# Calculated substitution energy and change in volume per atom, copper-doped crystals

The table below lists the substitution energy and change in volume per atom of 12 copper-doped crystals, all calculated with SevenNet-0 in SevenNet 0.13.0.

| crystal | crystal structure | defect | substitution energy (eV) | change in volume (%) |
|---|---|---|---|---|
| MgGa2O4 | spinel | Cu-doped, cell of 28 atoms | 4.79 | -0.080 |
| MgO | rock salt | Cu-doped, cell of 32 atoms | 4.60 | 0.143 |
| Zn2SiSnO6 | R3 | Cu-doped, cell of 40 atoms | 2.29 | -0.151 |
| BeCo | CsCl type | Cu-doped, cell of 32 atoms | 1.62 | 1.515 |
| MgIn3Pt2 | R3m | Cu-doped, cell of 24 atoms | 1.43 | -0.635 |
| SiGe | zinc blende | Cu-doped, cell of 54 atoms | 1.02 | -0.168 |
| GaCo | CsCl type | Cu-doped, cell of 32 atoms | 0.90 | -0.576 |
| NiPdSiGe | Pmc2_1 | Cu-doped, cell of 32 atoms | 0.81 | 0.609 |
| SnSe | rock salt | Cu-doped, cell of 32 atoms | 0.51 | -0.185 |
| LiMg7 | P-6m2 | Cu-doped, +0.5% biaxial strain in the (0001) plane, cell of 24 atoms | 0.21 | -2.489 |
| ZnHgTeSe | R3m | Cu-doped, cell of 28 atoms | 0.14 | -2.652 |
| PtO | P4_2/mmc | Cu-doped, cell of 32 atoms | -1.15 | -1.078 |

Of the crystals in the table, Cu-doped MgGa2O4 had the highest substitution energy (4.79 eV) and Cu-doped PtO the lowest substitution energy (-1.15 eV). A higher substitution energy tended to go with a larger change in volume per atom in this table. One case ran the other way: Cu-doped MgGa2O4, with the higher substitution energy (4.79 eV against 1.62 eV for Cu-doped BeCo), had a change in volume per atom of -0.080 %, smaller than the 1.515 % of Cu-doped BeCo. Mean substitution energy: 2.76 eV for the 4 crystals that contain magnesium, 0.77 eV for the others.

All defects were treated as neutral, and the energies refer to atoms exchanged with the pure elements.